This entry collects the density of states near the Fermi level, density, band gap and mean nearest-neighbour distance of 13 crystals that contain barium. The values are results of PBE calculations performed with the unnamed plane-wave code.

| crystal | DOS within 0.2 eV of the Fermi level (states/eV per atom) | density (g/cm³) | band gap (eV) | mean nearest-neighbour distance (Å) |
|---|---|---|---|---|
| BaSrRu2O6 (I-42m) | 0.4 | 6.78 | 0.0 | 2.141 |
| BaMg4Si3 (P4/mmm) | 0.2 | 2.88 | 0.0 | 2.776 |
| BaAl4Si3 (P4/mmm) | 0.4 | 3.16 | 0.0 | 2.687 |
| BaSrPd4Bi4 (C2/m) | 0.5 | 9.06 | 0.0 | 2.902 |
| BaZnGaPt (R3m) | 0.5 | 7.76 | 0.0 | 2.782 |
| BaCaGa4P4 (P-3m1) | 0.0 | 4.22 | 0.0 | 2.587 |
| BaCa5 (C2/m) | 1.3 | 2.06 | 0.0 | 3.945 |
| Ba2NaOsO6 (Fm-3m) | 0.5 | 6.64 | 0.0 | 2.147 |
| BaSrPd4As4 (C2/m) | 0.5 | 7.49 | 0.0 | 2.719 |
| BaSrRuSnO6 (I-4) | 0.4 | 6.61 | 0.0 | 2.155 |
| Ba4TlCdSn2 (R-3m) | 0.7 | 5.93 | 0.0 | 3.670 |
| BaMgGa4 (Pmmm) | 0.5 | 4.84 | 0.0 | 2.756 |
| BaCu (P6_3/mmc) | 0.7 | 4.62 | 0.0 | 2.951 |

As a rule, the mean nearest-neighbour distance and the density of states near the Fermi level rise together in this table, although individual crystals may depart from this. The tendency does not hold for BaMg4Si3 and Ba2NaOsO6. With a mean nearest-neighbour distance of 2.776 Å, BaMg4Si3 lies above Ba2NaOsO6 at 2.147 Å, yet the density of states near the Fermi level of BaMg4Si3 is lower, with 0.2 states/eV per atom against 0.5 states/eV per atom. At the upper end of the range in mean nearest-neighbour distance stands BaCa5, with 3.945 Å. At the lower end stands BaSrRu2O6, with 2.141 Å. It is common for PBE to overestimate volumes slightly, which leads to densities a little below the measured values. Whether each of these crystals can actually be prepared is not established by such calculations. Some are known only as theoretical structures.